Table of band gap, electron affinity, layer spacing and ionisation energy for sheets that contain bromine

The table below lists 7 sheets that contain bromine. For each crystal it gives the band gap, electron affinity, layer spacing and ionisation energy. All values were calculated with PBE+D3(BJ) in VASP.

| crystal | form | band gap (eV) | electron affinity (eV) | layer spacing (Å) | ionisation energy (eV) |
|---|---|---|---|---|---|
| NiBr2 | 3 layers | 0.6 | 5.3 | 6.0588 | 5.905 |
| ScAgBr4 | 2 layers | 1.3 | 4.6 | 6.2185 | 5.979 |
| AgSbBr4 | 2 layers | 1.4 | 4.6 | 6.2567 | 6.024 |
| ZrBrN | turned 180°, Br over Br | 1.6 | 4.6 | 10.2204 | 6.195 |
| AuBr | 3 layers | 1.6 | 3.7 | 6.2165 | 5.298 |
| Mg4I5Br3 | 2 layers | 3.7 | 2.7 | 6.7397 | 6.378 |
| MgBr2 | 3 layers | 4.6 | 2.7 | 6.2707 | 7.313 |

Now compare the band gap with the electron affinity. Crystals with a larger band gap mostly have a smaller electron affinity. This is a tendency, not a strict rule. The band gap is largest for MgBr2. Its value is 4.6 eV. The band gap is smallest for NiBr2. Its value is 0.6 eV.